Calculated electronic permittivity and band gap of crystals of three elements

For 6 crystals of three elements, the electronic permittivity and band gap were calculated with PBE using the unnamed plane-wave code. The results are given in the table below. The mean atomic mass in the table was obtained from the chemical formula and was not a result of the calculations.

```
crystal          electronic relative permittivity  mean atomic mass (u)  band gap (eV)
KAlF4 (I-4m2)                                 1.8                 23.68          6.429
Si2GeN4 (Pm)                                  4.6                 26.40          3.483
Si3Ge3N8 (Pm)                                 4.7                 29.59          3.045
ZnSiN2 (P2_1/c)                               5.0                 30.37          2.987
Hf3Si3N8 (Imm2)                               7.3                 52.27          1.278
Zr3Si3N8 (Imm2)                               7.8                 33.57          0.981
```

The largest band gap in the set belonged to KAlF4, at 6.429 eV, while Zr3Si3N8 had the smallest band gap, at 0.981 eV. Ordered by electronic permittivity, the crystals stood in precisely the opposite sequence to their ordering by band gap.